The following table gives the density of states near the Fermi level, volume per atom and density of 15 crystals of space group Cm that contain ruthenium. Every value in it was calculated with PBEsol in VASP 6.6.1.

| crystal | DOS within 0.2 eV of the Fermi level (states/eV per atom) | volume per atom (Å³) | density (g/cm³) |
|---|---|---|---|
| Co2NiRu | 1.47 | 11.11 | 10.37 |
| Co4Ni2Ru | 1.32 | 10.84 | 9.94 |
| CoNiRu2 | 1.30 | 11.88 | 11.18 |
| CoNiRu | 1.30 | 11.46 | 10.56 |
| CoRu | 1.29 | 11.75 | 11.31 |
| Al3Cu3Ru4 | 0.87 | 12.98 | 8.65 |
| IrRu4 | 0.77 | 13.46 | 14.71 |
| Al3NiRu3 | 0.70 | 12.97 | 8.10 |
| FeRuSb2O6 | 0.66 | 12.91 | 6.38 |
| FeRuBi2O6 | 0.66 | 12.62 | 8.83 |
| Co3RuSi2Ge2 | 0.59 | 12.78 | 7.78 |
| RuTeS | 0.58 | 19.71 | 7.32 |
| Al4Ru3 | 0.56 | 14.54 | 6.71 |
| Ti2FeRuO6 | 0.36 | 14.02 | 4.13 |
| LaTi2RuO6 | 0.23 | 11.75 | 6.10 |

Broadly, I see density and density of states near the Fermi level rising and falling together here, in the sense that a higher density tends to come with a higher density of states near the Fermi level. Compare IrRu4 and Co4Ni2Ru. The density is 14.71 g/cm³ for IrRu4 and 9.94 g/cm³ for Co4Ni2Ru, the density of states near the Fermi level 0.77 states/eV per atom and 1.32 states/eV per atom. Here the crystal with the higher density has the lower density of states near the Fermi level, contrary to the trend.